We report calculated minimum direct gaps for 10 crystals that contain magnesium. Calculations used r2SCAN in GPAW. Structural relaxation was performed with PBE before the property calculations. The mean atomic mass is not a calculated quantity. It follows directly from the chemical formula.

```
crystal            mean atomic mass (u)  minimum direct gap (eV)
MgHgTeSe (R3m)                    107.9                    0.330
NaMgSb (P4/nmm)                    56.4                    1.616
KMgSb (P4/nmm)                     61.7                    1.770
MgZnS2 (R-3m)                      38.5                    2.010
MgZnIn4O8 (F-43m)                  48.4                    2.042
MgZnO2 (P-4m2)                     30.4                    2.417
MgSe (wurtzite)                    51.6                    3.251
MgH4Cl2O2 (C2/m)                   14.6                    6.138
MgSO4 (Cmcm)                       20.1                    6.363
MgF2 (rutile)                      20.8                    7.804
```

A higher mean atomic mass is mostly accompanied by a smaller minimum direct gap. For MgSe and MgZnS2 the trend does not hold: MgSe has the higher mean atomic mass (51.6 u, 38.5 u for MgZnS2), and its minimum direct gap of 3.251 eV is larger than the 2.010 eV of MgZnS2. A second exception is MgF2 against MgH4Cl2O2: the mean atomic mass of MgF2 is higher (20.8 u against 14.6 u), yet its minimum direct gap is larger (7.804 eV against 6.138 eV). The minimum direct gap of MgF2, 7.804 eV, is the maximum of the set. The minimum, 0.330 eV, belongs to MgHgTeSe.